A computational survey of maximum atomic spin moment, distance to the site's neighbours and change in volume per atom in point defects in crystals that contain gallium

The maximum atomic spin moment, distance to the site's neighbours and change in volume per atom of 8 point defects in crystals that contain gallium were determined by r2SCAN calculations in the unnamed plane-wave code and are presented below.

| crystal | crystal structure | defect | max. spin moment of an atom (μB) | mean distance to neighbours (Å) | change in volume (%) |
|---|---|---|---|---|---|
| LaGaO3 | R-3c | 16.7% P | 0.5 | 2.50 | 26.01 |
| Al3GaIn2N6 | P3m1 | Ge-doped, cell of 36 atoms | 0.2 | 2.42 | 4.60 |
| ScGaCu2O4 | P-3m1 | Cd-doped, cell of 32 atoms | 0.1 | 2.24 | 3.66 |
| GaSb | zinc blende | 12.5% Ta | 1.2 | 2.72 | 2.27 |
| AlGa2InO6 | R3 | Cd-doped, cell of 40 atoms | 0.1 | 2.19 | 2.71 |
| GaFeCo2 | Heusler | Ni-doped, cell of 32 atoms | 3.0 | 2.48 | 0.33 |
| GaIn3Te4 | I-42m | Fe-doped, cell of 32 atoms | 3.6 | 2.63 | -0.65 |
| GaN | wurtzite | Pt-doped, cell of 36 atoms | 1.2 | 2.11 | 1.53 |

The largest change in volume per atom in the table, 26.01 %, belongs to LaGaO3 with 16.7% P, and the smallest, -0.65 %, to Fe-doped GaIn3Te4. A larger change in volume per atom is, for the most part, accompanied by a smaller maximum atomic spin moment.

One departure from the trend concerns LaGaO3 with 16.7% P and Cd-doped AlGa2InO6: the change in volume per atom of LaGaO3 with 16.7% P is larger (26.01 % versus 2.71 %), yet its maximum atomic spin moment (0.5 μB) is larger than that of Cd-doped AlGa2InO6 (0.1 μB). The mean change in volume per atom is 10.79 % for the 3 crystals that contain oxygen and 1.62 % for all others.